Films with (0001) faces: minimum direct gap and electron affinity

Here we look at 8 films with (0001) faces. The table shows their minimum direct gap and electron affinity. We calculated these values with PBE+D3(BJ), using Quantum ESPRESSO 7.5. Before these calculations, the structures were relaxed. The method used for that step was PBEsol.

```
crystal         crystal structure             film  minimum direct gap (eV)  electron affinity (eV)
Bi(0001)                     R-3m            3.9 Å                     0.50                     4.1
In2O3(0001)                  R-3c            4.8 Å                     1.30                     4.3
GeO2(0001)                 P3_221            7.6 Å                     2.78                     5.5
Si3N4(0001)                P6_3/m            7.3 Å                     1.96                     3.8
CaMg2Sb2(0001)              P-3m1           14.9 Å                     1.67                     2.7
SiO2(0001)                 P3_121            9.1 Å                     3.74                     4.7
C(0001)                  P6_3/mmc  8.3 Å, H-capped                     2.49                     0.9
Al2O3(0001)                  R-3c           10.9 Å                     4.82                     1.7
```

Let us start with the minimum direct gap. Al2O3(0001) has the largest minimum direct gap in the table, at 4.82 eV. Bi(0001) has the smallest, at 0.50 eV. The minimum direct gap does not rise or fall in any clear way with the electron affinity. For these crystals, the two seem unrelated. Now split the table into two groups. 4 crystals contain oxygen. Their mean minimum direct gap is 3.16 eV. The remaining crystals have a mean minimum direct gap of 1.66 eV.